### Crystals of two elements: calculated longitudinal speed of sound and elastic constant C13

Calculations with MACE-MPA-0 in MACE 0.3.16 provide the longitudinal speed of sound and elastic constant C13 of the 7 crystals of two elements compiled below. The column for mean atomic mass is derived from the formula and does not depend on the calculations.

```
crystal          longitudinal speed of sound (km/s)  C13 (GPa)  mean atomic mass (u)
GaPb2 (I4/mmm)                                  2.3       38.7                   161
In4Ag3 (I4/mmm)                                 2.5       40.3                   112
CoAg3 (P-6m2)                                   3.9       57.8                    96
Ni3Pd (P-6m2)                                   5.6      118.8                    71
Co11Pd3 (P3m1)                                  5.7      104.1                    69
Al5Co (P4/mmm)                                  6.4       74.3                    32
Al2S3 (R-3c)                                    7.6       57.3                    30
```

With 7.6 km/s, Al2S3 shows the highest longitudinal speed of sound of the crystals listed, whereas GaPb2 shows the lowest longitudinal speed of sound, 2.3 km/s. Without exception, the order of the crystals by longitudinal speed of sound is the inverse of their order by mean atomic mass.